VASP calculations with PW91 gave the minimum optical phonon frequency and maximum zone-centre phonon frequency without LO shift of the 6 crystals that contain selenium set out in the table. Unlike the other columns, the mean atomic mass is not a computed quantity but follows from the formula.

| crystal | structure | mean atomic mass (u) | min. optical phonon at Γ (cm⁻¹) | max. phonon at Γ, no LO shift (cm⁻¹) |
|---|---|---|---|---|
| SnPb2Se3 | P-3m1 | 128.34 | 14 | 149.46 |
| ScInSe3 | P6_3/mmc | 79.34 | 22 | 295.23 |
| HgCdSe2 | P-4m2 | 117.74 | 28 | 168.38 |
| Pb3TeSe2 | P-3m1 | 151.19 | 36 | 138.31 |
| MgZnSe2 | R-3m | 61.91 | 38 | 259.51 |
| ZnCdSe2 | P-4m2 | 83.93 | 52 | 185.40 |

On the whole, crystals with a higher mean atomic mass have a lower maximum zone-centre phonon frequency without LO shift. The tendency is not without exceptions. It does not hold for ScInSe3 against MgZnSe2: mean atomic mass 79.34 u against 61.91 u, but maximum zone-centre phonon frequency without LO shift 295.23 cm⁻¹ against 259.51 cm⁻¹, so the maximum zone-centre phonon frequency without LO shift of ScInSe3 is higher.